Using MACE 0.3.16 at the MACE-MPA-0 level, the elastic constant C33, transverse speed of sound and elastic constant C13 were obtained for 14 crystals of space group P4/mmm. They are listed below.

<table>
<tr><th>crystal</th><th>C33 (GPa)</th><th>transverse speed of sound (km/s)</th><th>C13 (GPa)</th></tr>
<tr><td>Al2NiCu</td><td>162.49</td><td>2.9</td><td>136.2</td></tr>
<tr><td>Al2CoPt</td><td>225.88</td><td>2.7</td><td>175.9</td></tr>
<tr><td>GaInP2</td><td>169.48</td><td>2.8</td><td>42.9</td></tr>
<tr><td>YAlN2</td><td>287.62</td><td>4.8</td><td>101.7</td></tr>
<tr><td>Ta2CuW</td><td>288.36</td><td>2.2</td><td>161.3</td></tr>
<tr><td>Cs2AgSbI6</td><td>15.82</td><td>1.3</td><td>8.1</td></tr>
<tr><td>Ti2ZnNi</td><td>143.36</td><td>2.3</td><td>111.6</td></tr>
<tr><td>NbVC2</td><td>650.61</td><td>5.1</td><td>134.8</td></tr>
<tr><td>Sr3Ti2NbO9</td><td>313.20</td><td>4.3</td><td>97.1</td></tr>
<tr><td>TaAlRu2</td><td>495.88</td><td>3.4</td><td>168.5</td></tr>
<tr><td>TaWGe4</td><td>340.77</td><td>3.1</td><td>94.7</td></tr>
<tr><td>ZnFeCo2</td><td>216.62</td><td>3.2</td><td>132.9</td></tr>
<tr><td>Ba2HfRuO6</td><td>277.26</td><td>3.3</td><td>109.4</td></tr>
<tr><td>InNi2Cu</td><td>166.78</td><td>2.6</td><td>123.2</td></tr>
</table>

Crystals with a higher elastic constant C33 mostly have a higher transverse speed of sound as well. Compare Ta2CuW with Al2NiCu: the elastic constant C33 is 288.36 GPa and 162.49 GPa respectively, so Ta2CuW has the higher elastic constant C33, yet its transverse speed of sound is lower (2.2 km/s against 2.9 km/s). With almost equal elastic constants C33, 287.62 GPa for YAlN2 and 288.36 GPa for Ta2CuW, the two still differ clearly in transverse speed of sound (4.8 km/s, 2.2 km/s).